## Single layers, with calculated band gap and effective electron mass

The following 8 single layers were calculated with LDA (VWN) in FLEUR, and the table reports their band gap and effective electron mass. The crystal structures used here had previously been relaxed with r2SCAN+D3(BJ).

| crystal | band gap (eV) | electron mass (mₑ) |
|---|---|---|
| YCl3 | 4.8 | 1.656 |
| MgI2 | 3.5 | 0.390 |
| PtO2 | 1.7 | 1.319 |
| WMoSe2S2 | 1.5 | 0.426 |
| InTe | 1.4 | 0.133 |
| ZrS2 | 1.1 | 0.492 |
| Bi2Te3 | 0.9 | 0.084 |
| Bi2Te2S | 0.9 | 0.088 |

A larger band gap usually goes with a larger effective electron mass in this table. MgI2 and ZrS2 run counter to this tendency. MgI2 has the larger band gap of the two, 3.5 eV against 1.1 eV, but a smaller effective electron mass, 0.390 mₑ against 0.492 mₑ. Of the crystals in the table, 3 contain tellurium. Their mean band gap is 1.1 eV, while that of the rest is 2.5 eV.